**Point defects in crystals that contain lithium: maximum atomic spin moment and maximum gap near the Fermi level**

The table lists the maximum atomic spin moment and maximum gap near the Fermi level of 7 point defects in crystals that contain lithium, calculated with PBE in SIESTA 5.4.2. The calculations start from structures that had already been relaxed with PBEsol.

| crystal | crystal structure | defect | max. spin moment of an atom (μB) | max. gap near the Fermi level (eV) |
|---|---|---|---|---|
| LiTaO3 | R3c | 4.17% N | 0.752 | 2.09 |
| Li2TaNbO6 | R3 | Li vacancy (site 1 of 2), cell of 39 atoms | 0.131 | 3.22 |
| SrLiTiH6 | F-43m | Sr vacancy, cell of 35 atoms | 0.440 | 1.54 |
| Li4TaAlO6 | Amm2 | Li vacancy (5-fold site), cell of 35 atoms | 0.230 | 3.17 |
| LiNbO3 | R3c | Li vacancy, cell of 39 atoms | 0.104 | 3.18 |
| Li2NbAsO6 | R3 | Mo-doped, cell of 40 atoms | 0.596 | 2.11 |
| Li4PbSe2I2 | P4/mmm | 25% Sb | 0.471 | 0.51 |

On the whole, the crystals whose maximum atomic spin moment is larger are those whose maximum gap near the Fermi level is smaller. LiTaO3 with 4.17% N and Li4PbSe2I2 with 25% Sb go against this tendency. The maximum atomic spin moment of LiTaO3 with 4.17% N is larger (0.752 μB against 0.471 μB), while its maximum gap near the Fermi level is larger: 2.09 eV against 0.51 eV. The largest maximum atomic spin moment in the table belongs to LiTaO3 with 4.17% N (0.752 μB), the smallest to the Li vacancy in LiNbO3 (0.104 μB).